A table of band gap and effective electron mass for crystals of space group I-4m2

This table lists the band gap and effective electron mass of 9 crystals of space group I-4m2. The values were calculated with WC in GPAW. A relaxation with PBEsol was done first. The calculations here use the resulting structures.

```json
[
  {"crystal": "Al2GaP2N", "band gap (eV)": 0.389, "electron mass (mₑ)": 0.120},
  {"crystal": "BaSrCu4O4", "band gap (eV)": 1.601, "electron mass (mₑ)": 0.359},
  {"crystal": "BeCd2Te2Se", "band gap (eV)": 0.924, "electron mass (mₑ)": 0.102},
  {"crystal": "ZnCd2Te2Se", "band gap (eV)": 0.572, "electron mass (mₑ)": 0.057},
  {"crystal": "Al2GaSbP2", "band gap (eV)": 0.915, "electron mass (mₑ)": 0.354},
  {"crystal": "GaIn2P3", "band gap (eV)": 0.780, "electron mass (mₑ)": 0.066},
  {"crystal": "Cu2AgI3", "band gap (eV)": 1.021, "electron mass (mₑ)": 0.140},
  {"crystal": "GeSnO4", "band gap (eV)": 1.234, "electron mass (mₑ)": 0.225},
  {"crystal": "Ga2InAs2P", "band gap (eV)": 0.355, "electron mass (mₑ)": 0.029}
]
```

Crystals with a larger band gap tend to have a larger effective electron mass as well. This is a general trend and not a strict rule. One exception can be seen when GaIn2P3 is compared with Al2GaP2N. GaIn2P3 has the larger band gap, 0.780 eV against 0.389 eV. But its effective electron mass is smaller, 0.066 mₑ against 0.120 mₑ. Cu2AgI3 and Al2GaSbP2 are another exception. Cu2AgI3 has the larger band gap, with 1.021 eV against 0.915 eV. Still, its effective electron mass of 0.140 mₑ is smaller than the 0.354 mₑ of Al2GaSbP2. We should keep one limit in mind. These calculations cannot tell whether each crystal can actually be made. Some are only known on paper.